### Calculated estimated Vickers hardness, transverse speed of sound and formation energy for crystals that contain silicon

Below you find the estimated Vickers hardness, transverse speed of sound and formation energy for 13 crystals that contain silicon. The numbers are calculated values. We used PET-OMat-S+D3(BJ) in UPET.

```
crystal,structure,estimated Vickers hardness (GPa),transverse speed of sound (km/s),formation energy (eV/atom)
Si5SnN8,Pm,12.9,4.68,-0.95
Si3N4,I-43d,24.5,6.84,-1.21
SiSn3C4,P-43m,15.2,4.02,0.51
Si3Ge6Sn5,R3m,5.0,2.57,0.08
Si3Ge3N8,R-3m,31.4,6.20,-0.70
Si3Ge3N8,C2,19.2,5.20,-0.69
Si5CN8,I-4,26.7,7.09,-0.81
Si5GeN8,Pm,16.3,5.48,-1.09
Si3Ge3N8,R3,18.3,5.09,-0.67
Si3SnC4,P-43m,22.9,5.79,0.03
Si6GeSn5,P3m1,5.2,2.79,0.14
Si3Sn3N8,C2,11.3,3.73,-0.48
Si2Ge3SnN8,Pm,10.1,3.73,-0.42
```

Si5CN8 has the highest transverse speed of sound in the table, at 7.09 km/s. Si3Ge6Sn5 has the lowest transverse speed of sound, at 2.57 km/s. Compare the transverse speed of sound with the estimated Vickers hardness. On the whole, a higher transverse speed of sound comes with a higher estimated Vickers hardness. Si5SnN8 and SiSn3C4 break the pattern. Si5SnN8 has the higher transverse speed of sound, at 4.68 km/s against 4.02 km/s. Its estimated Vickers hardness, 12.9 GPa, is lower than the 15.2 GPa of SiSn3C4. The 7 crystals that contain tin have a mean transverse speed of sound of 3.90 km/s. For the others the mean is 5.98 km/s.